### Calculated density and volume per atom of crystals of space group C2 that contain oxygen

Calculations with SevenNet-l3i5+D3(BJ) in SevenNet provide the density and volume per atom of the 14 crystals of space group C2 that contain oxygen shown in the table below. It should be kept in mind that the mean atomic mass is determined by the formula, not by the calculations.

| crystal | mean atomic mass (u) | density (g/cm³) | volume per atom (Å³) |
|---|---|---|---|
| SiC3O8 | 16.01 | 3.002 | 8.86 |
| Si3CO8 | 18.69 | 2.659 | 11.67 |
| ScAlSi2O7 | 21.83 | 3.444 | 10.52 |
| SnC3O8 | 23.56 | 4.033 | 9.70 |
| Si3GeO8 | 23.74 | 2.805 | 14.06 |
| YSc2AlSi4O14 | 24.64 | 3.571 | 11.46 |
| Si2GeO6 | 24.98 | 3.203 | 12.95 |
| SrZrAl6O12 | 26.64 | 3.682 | 12.01 |
| Si2SnO6 | 30.10 | 3.594 | 13.91 |
| HfSi3O8 | 32.56 | 3.133 | 17.26 |
| ZrTiO4 | 33.85 | 4.268 | 13.17 |
| AuAsP2O7 | 40.53 | 5.089 | 13.22 |
| AgAsO2 | 53.70 | 5.491 | 16.24 |
| LuYTa2O8 | 62.81 | 8.637 | 12.08 |

Within this set, the largest volume per atom belongs to HfSi3O8 (17.26 Å³), while the smallest volume per atom is found for SiC3O8 (8.86 Å³). The volume per atom and the mean atomic mass rise together in most cases, though not in every pair of crystals. Si3GeO8 departs from this trend. Its volume per atom is larger than that of LuYTa2O8 (14.06 Å³ against 12.08 Å³), yet its mean atomic mass is lower (23.74 u against 62.81 u).